### A look at maximum gap near the Fermi level and maximum atomic spin moment in boron-doped crystals

The following table brings together 9 boron-doped crystals, with maximum gap near the Fermi level and maximum atomic spin moment for each, as calculated with HSE06@PBE in the program GPAW 26.7.0. Before these calculations, the crystal structures had been relaxed with a different method, PBE.

\begin{tabular}{lrrrr}
\hline
crystal & crystal structure & defect & max. gap near the Fermi level (eV) & max. spin moment of an atom (μB) \\
\hline
BaHgGeSe4 & Ama2 & B-doped, cell of 28 atoms & 1.158 & 0.19 \\
MgC2 & I4/mmm & B-doped, cell of 24 atoms & 1.253 & 0.13 \\
Zr3Si3N8 & R3 & B-doped, cell of 28 atoms & 2.250 & 0.20 \\
GeO2 & P4\_12\_12 & B-doped, cell of 24 atoms & 3.492 & 0.18 \\
SiGeO4 & P2\_1 & B-doped, cell of 24 atoms & 4.475 & 0.19 \\
Si3GeO8 & P-4 & B-doped, cell of 24 atoms & 4.481 & 0.27 \\
Li2Si2O5 & Ccc2 & B-doped, cell of 36 atoms & 5.108 & 0.33 \\
ZrHfSi2O8 & I-4m2 & B-doped, cell of 48 atoms & 5.502 & 0.13 \\
SiO2 & I-4 & B-doped, cell of 36 atoms & 6.057 & 0.17 \\
\hline
\end{tabular}

In this set of crystals, the maximum atomic spin moment does not appear to depend in any clear way on the maximum gap near the Fermi level.